### Computed formation energy and mean nearest-neighbour distance of selected crystals that contain gallium

The table lists the formation energy and mean nearest-neighbour distance of 16 crystals that contain gallium, calculated with r2SCAN in VASP. The mean atomic mass follows from the formula alone and was not calculated.

```json
[
  {"crystal": "Ti3BeGa2", "structure": "P-3m1", "formation energy (eV/atom)": -0.295, "mean atomic mass (u)": 48.7, "mean nearest-neighbour distance (Å)": 2.64},
  {"crystal": "Na3Ga2In3N6", "structure": "P-6", "formation energy (eV/atom)": 0.062, "mean atomic mass (u)": 45.5, "mean nearest-neighbour distance (Å)": 2.03},
  {"crystal": "GaInO3", "structure": "C2/m", "formation energy (eV/atom)": -1.887, "mean atomic mass (u)": 46.5, "mean nearest-neighbour distance (Å)": 1.97},
  {"crystal": "AlGa2In5Te8", "structure": "C2", "formation energy (eV/atom)": -0.328, "mean atomic mass (u)": 110.1, "mean nearest-neighbour distance (Å)": 2.78},
  {"crystal": "GaIn5Sb5As", "structure": "Cm", "formation energy (eV/atom)": -0.236, "mean atomic mass (u)": 110.6, "mean nearest-neighbour distance (Å)": 2.73},
  {"crystal": "Al4GaB3P8", "structure": "Cm", "formation energy (eV/atom)": -0.373, "mean atomic mass (u)": 28.6, "mean nearest-neighbour distance (Å)": 2.12},
  {"crystal": "LiGaPdCl6", "structure": "P-31c", "formation energy (eV/atom)": -1.101, "mean atomic mass (u)": 44.0, "mean nearest-neighbour distance (Å)": 2.41},
  {"crystal": "GaAlP2", "structure": "P3m1", "formation energy (eV/atom)": -0.624, "mean atomic mass (u)": 39.7, "mean nearest-neighbour distance (Å)": 2.36},
  {"crystal": "GaH3", "structure": "Fd-3m", "formation energy (eV/atom)": 0.216, "mean atomic mass (u)": 18.2, "mean nearest-neighbour distance (Å)": 1.73},
  {"crystal": "InGaZnO4", "structure": "R3m", "formation energy (eV/atom)": -1.905, "mean atomic mass (u)": 44.8, "mean nearest-neighbour distance (Å)": 1.99},
  {"crystal": "GaAlSb2", "structure": "P3m1", "formation energy (eV/atom)": -0.230, "mean atomic mass (u)": 85.1, "mean nearest-neighbour distance (Å)": 2.66},
  {"crystal": "AlGa3In2Sb3As3", "structure": "Cm", "formation energy (eV/atom)": -0.305, "mean atomic mass (u)": 88.0, "mean nearest-neighbour distance (Å)": 2.55},
  {"crystal": "GaSnH5", "structure": "Immm", "formation energy (eV/atom)": 0.355, "mean atomic mass (u)": 27.6, "mean nearest-neighbour distance (Å)": 1.81},
  {"crystal": "Ga2InAs3", "structure": "Cm", "formation energy (eV/atom)": -0.417, "mean atomic mass (u)": 79.8, "mean nearest-neighbour distance (Å)": 2.48},
  {"crystal": "GaHgTe2", "structure": "I4/mcm", "formation energy (eV/atom)": -0.153, "mean atomic mass (u)": 131.4, "mean nearest-neighbour distance (Å)": 2.84},
  {"crystal": "MgSc2Ga2", "structure": "P4/mbm", "formation energy (eV/atom)": -0.583, "mean atomic mass (u)": 50.7, "mean nearest-neighbour distance (Å)": 2.70}
]
```

A larger mean nearest-neighbour distance generally goes with a higher mean atomic mass in this set. GaAlP2 and GaInO3 run counter to this trend. The mean nearest-neighbour distance is 2.36 Å for GaAlP2 and 1.97 Å for GaInO3, whereas the mean atomic mass is 39.7 u and 46.5 u, so that the mean atomic mass of GaAlP2 is lower despite its larger mean nearest-neighbour distance. For GaIn5Sb5As and MgSc2Ga2, the mean nearest-neighbour distance is almost the same (2.73 Å versus 2.70 Å), whereas the mean atomic mass differs distinctly (110.6 u versus 50.7 u).